For 15 crystals that contain silicon, the volume per atom and density were computed at the MS2 level in VASP and are listed here. The mean atomic mass needed no calculation beyond the formula.

<table>
<tr><th>crystal</th><th>structure</th><th>volume per atom (Å³)</th><th>density (g/cm³)</th><th>mean atomic mass (u)</th></tr>
<tr><td>TiSi2</td><td>Fddd</td><td>13.9</td><td>4.1</td><td>34.68</td></tr>
<tr><td>MgSiO3</td><td>R-3</td><td>8.8</td><td>3.8</td><td>20.08</td></tr>
<tr><td>Si3SnO8</td><td>P3m1</td><td>19.3</td><td>2.4</td><td>27.58</td></tr>
<tr><td>Si3Sn3N8</td><td>Pm</td><td>13.1</td><td>5.0</td><td>39.46</td></tr>
<tr><td>HfWSi4</td><td>F222</td><td>14.5</td><td>9.0</td><td>79.11</td></tr>
<tr><td>Ta2W2Si3Ge</td><td>Pmm2</td><td>15.2</td><td>12.1</td><td>110.81</td></tr>
<tr><td>Si3Ge</td><td>Pmc2_1</td><td>20.5</td><td>3.2</td><td>39.22</td></tr>
<tr><td>SiC</td><td>P6_3mc</td><td>10.3</td><td>3.2</td><td>20.05</td></tr>
<tr><td>SiGe5Sn2</td><td>P3m1</td><td>25.4</td><td>5.1</td><td>78.58</td></tr>
<tr><td>Si4GeSn2C5</td><td>Pm</td><td>13.1</td><td>5.1</td><td>40.20</td></tr>
<tr><td>WSi2</td><td>P6_222</td><td>13.3</td><td>10.0</td><td>80.00</td></tr>
<tr><td>Si3Sn4C</td><td>P3m1</td><td>24.5</td><td>4.8</td><td>71.39</td></tr>
<tr><td>Ti2TaRuSi4</td><td>Pmmm</td><td>14.4</td><td>7.1</td><td>61.26</td></tr>
<tr><td>SiGe2Pb</td><td>P-4m2</td><td>25.8</td><td>6.1</td><td>95.14</td></tr>
<tr><td>SiGe</td><td>P-3m1</td><td>21.4</td><td>3.9</td><td>50.36</td></tr>
</table>

Of the crystals in the table, Ta2W2Si3Ge had the highest density (12.1 g/cm³) and Si3SnO8 the lowest density (2.4 g/cm³). Crystals with a higher density mostly had a higher mean atomic mass as well, though not in every case. Comparing Si4GeSn2C5 with Si3Sn4C gave an exception. Si4GeSn2C5 had a higher density, 5.1 g/cm³ against 4.8 g/cm³, and still a mean atomic mass that was lower, 40.20 u against 71.39 u. Although the atoms of Si3Sn4C were heavier, it was the less dense of the two, because they took up more room: 24.5 Å³ per atom against 13.1 Å³ for Si4GeSn2C5. Another case that did not fit was Si3Sn3N8 compared with SiGe. With 5.0 g/cm³, Si3Sn3N8 had the higher density of the two (SiGe: 3.9 g/cm³). Its mean atomic mass, however, was lower, with 39.46 u for Si3Sn3N8 and 50.36 u for SiGe. SiGe was less dense than Si3Sn3N8 even though its atoms were heavier. They took up more room, 21.4 Å³ per atom against 13.1 Å³, and that accounted for the difference. The mean density was 10.4 g/cm³ among the 3 crystals that contain tungsten and 4.5 g/cm³ among the rest.